Gathered in the table are 15 crystals that contain nitrogen, together with their shear modulus, elastic constant C11 and mean nearest-neighbour distance as calculated with UPET using PET-OMAD-S.

```
crystal            shear modulus (GPa)  C11 (GPa)  mean nearest-neighbour distance (Å)
Zr4C3N (Pm-3m)                  153.71        490                                 2.32
YHfN2 (R-3m)                    149.77        397                                 2.29
GaIn3N4 (Pm-3m)                 106.46        281                                 2.29
ZrHfN2 (R-3m)                   142.66        432                                 2.25
Al4Ga2P5N (P3m1)                 39.12        136                                 2.25
Hf2Ti2C3N (R-3m)                176.86        466                                 2.21
TiNbCN (P3m1)                   134.71        492                                 2.19
Ta3VC2N2 (P3m1)                 173.73        506                                 2.18
ZrMo3C2N2 (P-3m1)               160.95        455                                 2.18
Ti3InN4 (Pm-3m)                 136.90        462                                 2.17
Sc3AlN4 (I4/mmm)                163.12        406                                 2.15
Ta3Nb2VN6 (P31m)                164.12        466                                 2.04
MgIn2GeN4 (I-4)                  64.83        191                                 1.97
Al3P3N8 (R-3m)                  240.41        623                                 1.75
LiCSN (R3m)                       7.43         19                                 1.48
```

In most of these crystals a higher elastic constant C11 is matched by a higher shear modulus, although this holds as a tendency rather than a rule. A counterexample is provided by TiNbCN, whose elastic constant C11 is higher than that of Sc3AlN4 (492 GPa against 406 GPa) while its shear modulus is lower (134.71 GPa against 163.12 GPa).

Calculations of this kind do not show whether all of these crystals can be made, and some of them exist only on paper.